**Films with (11-20) faces that contain oxygen, with calculated minimum direct gap and electron affinity**

For 8 films with (11-20) faces that contain oxygen, the minimum direct gap and electron affinity given here were computed at the AM05 level using SIESTA. Before these calculations, all structures were relaxed with PBEsol.

```json
[
  {"crystal": "InAgGe2O6(11-20)", "crystal structure": "R-3", "film": "7.8 Å", "minimum direct gap (eV)": 1.076, "electron affinity (eV)": 5.24},
  {"crystal": "CdSnO3(11-20)", "crystal structure": "R-3", "film": "8.2 Å", "minimum direct gap (eV)": 1.234, "electron affinity (eV)": 5.52},
  {"crystal": "NbCuO3(11-20)", "crystal structure": "R-3c", "film": "5.1 Å", "minimum direct gap (eV)": 1.790, "electron affinity (eV)": 3.93},
  {"crystal": "InGaZnO4(11-20)", "crystal structure": "R3m", "film": "6.6 Å", "minimum direct gap (eV)": 1.802, "electron affinity (eV)": 4.50},
  {"crystal": "CdAs2O6(11-20)", "crystal structure": "P-31m", "film": "4.9 Å", "minimum direct gap (eV)": 2.250, "electron affinity (eV)": 5.18},
  {"crystal": "Li2TaNbO6(11-20)", "crystal structure": "R-3", "film": "7.7 Å", "minimum direct gap (eV)": 2.721, "electron affinity (eV)": 4.10},
  {"crystal": "LuYO3(11-20)", "crystal structure": "P6_3/mmc", "film": "3.6 Å", "minimum direct gap (eV)": 3.451, "electron affinity (eV)": 1.51},
  {"crystal": "Al2O3(11-20)", "crystal structure": "R3m", "film": "6.0 Å", "minimum direct gap (eV)": 4.064, "electron affinity (eV)": 2.72}
]
```

In general, the electron affinity falls as the minimum direct gap rises, though not in every case. CdAs2O6(11-20) and NbCuO3(11-20) run counter to this tendency. CdAs2O6(11-20) has the larger minimum direct gap of the two, 2.250 eV against 1.790 eV, but a larger electron affinity, 5.18 eV against 3.93 eV. The minimum direct gap is largest for Al2O3(11-20) and smallest for InAgGe2O6(11-20), with values of 4.064 eV and 1.076 eV respectively.